For this exercise we take 13 crystals of space group Cc and tabulate their band gap, transverse speed of sound and minimum optical phonon frequency, values that were calculated with PBEsol using VASP 6.6.1.

| crystal | band gap (eV) | transverse speed of sound (km/s) | min. optical phonon at Γ (cm⁻¹) |
|---|---|---|---|
| SiSe2 | 1.87 | 1.905 | 36.5 |
| GeO2 | 3.49 | 1.843 | 38.1 |
| BeCd2Se3 | 1.26 | 2.047 | 41.5 |
| SiGeSb2O | 0.00 | 1.782 | 43.3 |
| In2S3 | 1.55 | 1.746 | 47.0 |
| SiS2 | 2.67 | 2.751 | 54.8 |
| BaPCl | 0.62 | 1.756 | 60.0 |
| AlGaS3 | 2.20 | 2.837 | 73.4 |
| SiGeP2O | 1.05 | 3.169 | 80.8 |
| Al3AsP2 | 1.37 | 3.920 | 85.2 |
| Si3GeC2 | 0.00 | 5.550 | 136.7 |
| TiSiN2O | 2.50 | 3.958 | 139.3 |
| Ti2N2O | 1.39 | 4.635 | 180.6 |

- The transverse speed of sound ranges from 1.746 km/s for In2S3 up to 5.550 km/s for Si3GeC2.
- As a rule, though not without exceptions, a higher transverse speed of sound goes together with a higher minimum optical phonon frequency in this table.
- One exception is SiSe2 compared with In2S3. Its transverse speed of sound of 1.905 km/s exceeds the 1.746 km/s of In2S3, while its minimum optical phonon frequency of 36.5 cm⁻¹ is lower than the 47.0 cm⁻¹ of In2S3.
- Once more the tendency fails for BeCd2Se3 and BaPCl. Of the two, BeCd2Se3 shows the higher transverse speed of sound, 2.047 km/s against 1.756 km/s, but BeCd2Se3's minimum optical phonon frequency of 41.5 cm⁻¹ is lower than the value of 60.0 cm⁻¹ obtained for BaPCl.

We expect the band gaps from PBEsol to be somewhat smaller than measured ones, as is usually the case.